Calculated density and mean nearest-neighbour distance of crystals that contain silicon

The table lists the density and mean nearest-neighbour distance of 10 crystals that contain silicon, calculated with OFR2 in VASP. No calculation is needed for the mean atomic mass, which follows from the composition given by the formula.

```
crystal,density (g/cm³),mean atomic mass (u),mean nearest-neighbour distance (Å)
Be2SiGeP4 (I-4),3.0,30.33,2.19
SnSiO4 (Pmma),2.6,35.13,1.71
NiSi2 (fluorite),4.9,38.29,2.33
CoSi (P2_13),6.9,43.51,2.29
HfSiO4 (I4_1/amd),7.0,45.10,1.71
BaSi2 (CdI2 type),4.3,64.50,2.71
SiSn (Pmma),4.6,73.40,2.51
PtSi2 (fluorite),8.7,83.75,2.49
HfWSi (Ima2),13.5,130.14,2.59
Re3Si (Pm-3n),17.3,146.68,2.49
```

A higher mean atomic mass is, for most entries, accompanied by a larger mean nearest-neighbour distance. Re3Si and BaSi2 run counter to this tendency. With 146.68 u, Re3Si has a higher mean atomic mass than BaSi2 with 64.50 u, but a smaller mean nearest-neighbour distance: 2.49 Å compared with 2.71 Å.